Table of maximum atomic spin moment and mean nearest-neighbour distance for crystals that contain iron

We calculated the maximum atomic spin moment and mean nearest-neighbour distance of 14 crystals that contain iron with PBE+D3(BJ) in VASP. The table collects the results.

```
crystal    structure  max. spin moment of an atom (μB)  mean nearest-neighbour distance (Å)
Fe3Se2S         P3m1                              2.38                               2.2393
FeNiO4          R-3m                              1.79                               1.8853
Fe2AsI          P4mm                              2.24                               2.4671
Fe4Te3Se        Amm2                              1.95                               2.4711
Fe3Te2Se        P4mm                              2.05                               2.4713
FeSbS4         P-6m2                              1.77                               2.4730
Fe4Te3S         I4mm                              1.84                               2.3662
TaFeS4          P3m1                              1.64                               2.3664
Mn2FeO6         Cmce                              2.78                               1.9031
Fe4Te3Se        P4mm                              2.01                               2.4914
TaFeP2Cl2      P-6m2                              0.66                               2.3972
Fe4AsPCl2       P4mm                              2.30                               2.3610
NbFeTe3       P2_1/m                              2.04                               2.6494
FeCoO4          P2/m                              2.03                               1.8750
```

The maximum atomic spin moment ranges from 0.66 μB for TaFeP2Cl2 to 2.78 μB for Mn2FeO6. Across the table, the mean nearest-neighbour distance gives no clear indication of the maximum atomic spin moment.